For this report I calculated the surface energy, density of states near the Fermi level and work function of 9 films that contain titanium, using PBEsol in GPAW 26.7.0, and the results are gathered in the table below.

```json
[
  {"crystal": "TiSi(001)", "crystal structure": "Pnma", "film": "19.9 Å", "surface energy (J/m²)": 2.7, "DOS within 0.2 eV of the Fermi level (states/eV per atom)": 0.6, "work function (eV)": 4.12},
  {"crystal": "TiSb2(101)", "crystal structure": "I4/mcm", "film": "6.5 Å", "surface energy (J/m²)": 1.1, "DOS within 0.2 eV of the Fermi level (states/eV per atom)": 0.6, "work function (eV)": 4.38},
  {"crystal": "HfTiSiC(100)", "crystal structure": "Pmn2_1", "film": "9.1 Å", "surface energy (J/m²)": 2.3, "DOS within 0.2 eV of the Fermi level (states/eV per atom)": 0.7, "work function (eV)": 3.37},
  {"crystal": "Ti3TaAl6Ni2(100)", "crystal structure": "P2/m", "film": "20.2 Å", "surface energy (J/m²)": 1.8, "DOS within 0.2 eV of the Fermi level (states/eV per atom)": 0.7, "work function (eV)": 4.79},
  {"crystal": "TiAlCoNi(110)", "crystal structure": "P4mm", "film": "8.3 Å", "surface energy (J/m²)": 1.8, "DOS within 0.2 eV of the Fermi level (states/eV per atom)": 0.7, "work function (eV)": 4.43},
  {"crystal": "TiTaSi2(010)", "crystal structure": "P-6m2", "film": "5.8 Å", "surface energy (J/m²)": 2.1, "DOS within 0.2 eV of the Fermi level (states/eV per atom)": 0.8, "work function (eV)": 3.53},
  {"crystal": "TiAu2(001)", "crystal structure": "I4/mmm", "film": "16.9 Å", "surface energy (J/m²)": 1.9, "DOS within 0.2 eV of the Fermi level (states/eV per atom)": 1.0, "work function (eV)": 5.25},
  {"crystal": "Ti2AuPt(110)", "crystal structure": "P4/mmm", "film": "8.0 Å", "surface energy (J/m²)": 1.9, "DOS within 0.2 eV of the Fermi level (states/eV per atom)": 1.1, "work function (eV)": 4.21},
  {"crystal": "Ti2Cu(100)", "crystal structure": "I4/mmm", "film": "4.3 Å", "surface energy (J/m²)": 2.3, "DOS within 0.2 eV of the Fermi level (states/eV per atom)": 1.6, "work function (eV)": 3.81}
]
```

Broadly speaking, the surface energy falls as the work function rises, though there are some exceptions. TiAu2(001) and TiSb2(101) are a case where the tendency fails, since TiAu2(001) has the larger work function (5.25 eV compared with 4.38 eV) but a surface energy that is higher (1.9 J/m² compared with 1.1 J/m²). Averaged over the 3 crystals that contain silicon, the surface energy is 2.4 J/m², compared with 1.8 J/m² for the rest. The surface energy ranges from 1.1 J/m² for TiSb2(101) up to 2.7 J/m² for TiSi(001). TiSb2(101) (work function 4.38 eV) and TiAlCoNi(110) (work function 4.43 eV) are nearly identical in work function but not in surface energy, which is 1.1 J/m² and 1.8 J/m² respectively.